The net spin moment per atom and degree of spin polarisation near the Fermi level of crystals that contain cobalt

We calculated the net spin moment per atom and degree of spin polarisation near the Fermi level for 9 crystals that contain cobalt with PBEsol in VASP 6.6.1, and the results are listed below.

| crystal | structure | net moment per atom (μB) | degree of spin polarisation (%) |
|---|---|---|---|
| Co3Ag | Imm2 | 1.22 | 63.16 |
| Mn2CoIrGe2 | P-6m2 | 0.99 | 4.91 |
| ErMnCoSi2 | I-4m2 | 0.87 | 82.97 |
| LaYCo2O6 | P-3m1 | 0.44 | 82.85 |
| Co3SnO4 | P3m1 | 0.97 | 31.38 |
| Co2AgIr | Pmm2 | 1.01 | 38.82 |
| Co7W | P4/mmm | 1.00 | 55.96 |
| CoNi4Ru3 | P2/m | 0.34 | 22.80 |
| Mn2CoAuGe2 | P-6m2 | 1.08 | 17.21 |

Of all the crystals in the table, Co3Ag has the largest net spin moment per atom, 1.22 μB, and CoNi4Ru3 has the smallest, 0.34 μB. In this table, the degree of spin polarisation near the Fermi level and the net spin moment per atom are not related in any clear way. ErMnCoSi2 and LaYCo2O6 have nearly the same degree of spin polarisation near the Fermi level (82.97 % and 82.85 %), but clearly different values of the net spin moment per atom: 0.87 μB and 0.44 μB.